The table below gives the electron affinity, minimum direct gap and ionisation energy for 9 films with (110) faces. All values were obtained from RPBE calculations carried out in PySCF 2.15.1. Prior to these calculations, the crystal structures were relaxed with PBEsol.

```
crystal       crystal structure                    film  electron affinity (eV)  minimum direct gap (eV)  ionisation energy (eV)
In2SbP(110)                   –  8 Å, Sb at the surface                     3.5                    0.795                     4.1
CdSe(110)           zinc blende                  12.9 Å                     4.2                    1.368                     5.5
InP(110)                      –   8 Å, P at the surface                     3.8                    1.412                     5.2
AlSb(110)           zinc blende                   4.4 Å                     3.7                    1.659                     5.2
Zn2TeSe(110)                  –  8 Å, Te at the surface                     3.0                    1.942                     4.9
ZnSe(110)                     –  8 Å, Se at the surface                     3.4                    2.157                     5.5
LiAgCl2(110)             P4/mmm                  13.3 Å                     3.4                    3.014                     4.8
LiI(110)              rock salt                   6.3 Å                     2.2                    3.257                     5.4
Cs3I2Br(110)             P4/mmm                   6.3 Å                     1.3                    3.790                     5.0
```

A larger minimum direct gap is, for most of the crystals, accompanied by a smaller electron affinity. Comparing InP(110) and In2SbP(110) shows a deviation from this behaviour, since InP(110) combines a larger minimum direct gap (1.412 eV against 0.795 eV) with an electron affinity that is larger (3.8 eV against 3.5 eV). The largest minimum direct gap in the table belongs to Cs3I2Br(110) (3.790 eV) and the smallest minimum direct gap to In2SbP(110) (0.795 eV).